For 11 point defects in crystals that contain palladium, distance to the site's neighbours and change in volume per atom were calculated with SCAN using VASP. The results are listed below.

```
crystal   crystal structure                                           defect  mean distance to neighbours (Å)  change in volume (%)
NiPdGe               P4/nmm                                           25% Fe                             2.80                -1.058
FePd                   R-3m                                           25% Mn                             2.71                 3.382
PdGe                   Pnma                                           25% Si                             2.61                -2.014
AuPd                   R-3m                       Hg-doped, cell of 32 atoms                             2.84                 0.504
PdPtSi2              Pmc2_1                                           25% Ge                             2.64                 2.407
PdIr5                 P-3m1                                           25% Pt                             2.71                -0.014
Pd                      fcc                       In-doped, cell of 27 atoms                             2.77                 1.026
PdPt                 P4/mmm  25% Pb, −0.5% biaxial strain in the (001) plane                             2.79                 4.780
HfAlPd         half-Heusler                                           25% Ag                             2.68                 1.032
Fe5Co4Pd             P4/mmm                                         12.5% Ru                             2.50                 2.104
Al2Pd          antifluorite                                           25% Pt                             2.53                -0.110
```

Distance to the site's neighbours is largest for Hg-doped AuPd (2.84 Å) and smallest for Fe5Co4Pd with 12.5% Ru (2.50 Å). Distance to the site's neighbours does not follow change in volume per atom in any clear way across this table.